Point defects in crystals that contain selenium and their calculated maximum shift of a host atom and defect formation energy

The maximum shift of a host atom and defect formation energy of 13 point defects in crystals that contain selenium are listed in the table below. All values were calculated at the MACE-MPA-0 level with MACE.

```
crystal       crystal structure                                                                      defect  max. shift of a host atom (Å)  defect formation energy (eV)
Cd5HgSe4S2                 P3m1                         S vacancy (next to 1 Cd and 3 Hg), cell of 35 atoms                            1.7                           1.2
RbMg2AsSe                 I-4m2    Rb interstitial, −1% biaxial strain in the (001) plane, cell of 26 atoms                            1.4                          -0.1
GaSb3Te2Se4                   –                           Sb vacancy (site 2 of 3), sheet, cell of 19 atoms                            0.9                           1.0
ZnCu2SnSe2S2               Fmm2                                                 S vacancy, cell of 31 atoms                            0.7                           1.8
LuTlSe2                    R-3m                                           Cu interstitial, cell of 29 atoms                            0.6                           1.0
Ga6Te3SeS2                    –                                          S vacancy, sheet, cell of 35 atoms                            0.3                           2.6
MgZnSe2                    P3m1                                           Mg interstitial, cell of 37 atoms                            0.3                           0.7
NaBiSeS                     R3m                                                Bi vacancy, cell of 27 atoms                            0.3                           3.0
SnPb3Se4                 Pmn2_1                                  Se vacancy (site 3 of 3), cell of 31 atoms                            0.3                           2.0
Rh3Pb2Se2                  R-3m                                                Se vacancy, cell of 27 atoms                            0.2                           2.2
ZnIn2Se4                    I-4  In-on-Zn antisite, −1% biaxial strain in the (001) plane, cell of 35 atoms                            0.1                           0.3
Sc4Te3Se3                     –                    Te-on-Se antisite (6-fold site), sheet, cell of 20 atoms                            0.1                           0.8
MgZnSeS                    P3m1                            Se-on-S antisite (site 3 of 3), cell of 48 atoms                            0.1                           0.1
```

Within this set, the defect formation energy and the maximum shift of a host atom appear to be unrelated. The defects are considered in the neutral state, with energies given for exchange of atoms with the pure elements.